**Mean nearest-neighbour distance, maximum atomic spin moment and surface energy of films that contain oxygen**

For 8 films that contain oxygen, the mean nearest-neighbour distance, maximum atomic spin moment and surface energy were calculated with PBE using the unnamed plane-wave code, and the results are given below.

```
crystal           crystal structure   film  mean nearest-neighbour distance (Å)  max. spin moment of an atom (μB)  surface energy (J/m²)
GdScO3(100)                    Pnma  5.8 Å                               2.0529                               6.8                    1.1
MgCoO2(100)                  Pmn2_1  6.6 Å                               1.8954                               2.4                    0.9
LiLaVO4(100)                 P4/nmm  7.6 Å                               2.0051                               0.7                    0.7
MgCuO3(0001)                    R-3  9.1 Å                               1.9343                               0.7                    0.7
La2ScFeO6(11-20)              P-6m2  3.8 Å                               1.9867                               2.3                    0.6
NaFeO2(11-20)                  R-3m  9.2 Å                               1.9997                               3.7                    0.6
VO2(100)                   P4_2/mnm  6.9 Å                               1.8376                               1.2                    0.5
TiVO4(010)                   Pmn2_1  7.4 Å                               1.8240                               0.8                    0.4
```

The highest surface energy in the table is found for GdScO3(100) (1.1 J/m²), the lowest for TiVO4(010) (0.4 J/m²). In general, a higher surface energy goes with a larger mean nearest-neighbour distance in this table, although the relation does not hold for every pair. Against this tendency, the mean nearest-neighbour distance of MgCoO2(100) (1.8954 Å) is smaller than that of NaFeO2(11-20) (1.9997 Å), even though the surface energy of MgCoO2(100) (0.9 J/m²) is higher than that of NaFeO2(11-20) (0.6 J/m²). The 3 crystals that contain vanadium have a mean surface energy of 0.5 J/m², the remaining ones a mean of 0.8 J/m².